The values in this table were calculated, not taken from elsewhere: gap between filled and empty levels and maximum atomic spin moment for 11 point defects in crystals that contain oxygen, from PBE0 runs in the unnamed code. The crystal structures had been relaxed with PBEsol before these calculations.

```
crystal      crystal structure                                                               defect  gap between filled and empty levels (eV)  max. spin moment of an atom (μB)
LuScSi2O7                   C2                                         Si vacancy, cell of 32 atoms                                     3.467                             0.909
Ba2ZrTiO6                Fm-3m                                            V-doped, cell of 40 atoms                                     3.286                             0.719
Ti2CoNiO6                   R3                           Ti vacancy (site 2 of 2), cell of 39 atoms                                     3.160                             2.941
Si2GeSnO8                   C2                                           Fe-doped, cell of 48 atoms                                     3.086                             3.089
Li4Co3OF8                   Cm                            F vacancy (site 6 of 8), cell of 47 atoms                                     3.037                             2.660
GaInO3                      Cm                                           Hg-doped, cell of 30 atoms                                     1.952                             0.247
TaNbAl2N4O2                 P1                            N vacancy (site 1 of 4), cell of 29 atoms                                     1.851                             0.159
LaAlO3                    R-3c                                           Pb-doped, cell of 40 atoms                                     1.517                             0.207
CsNbWO6                   Imma                                          W vacancy, cell of 35 atoms                                     1.078                             0.751
MgZn2O3                  I-4m2  Fe-doped, −2.4% biaxial strain in the (001) plane, cell of 54 atoms                                     1.037                             3.223
SrTiO3                  I4/mcm                                         Ti vacancy, cell of 39 atoms                                     0.000                             0.471
```

The smallest maximum atomic spin moment belonged to the N vacancy in TaNbAl2N4O2 (0.159 μB) and the largest maximum atomic spin moment to Fe-doped MgZn2O3 (3.223 μB). The gap between filled and empty levels did not follow the maximum atomic spin moment in any clear way here.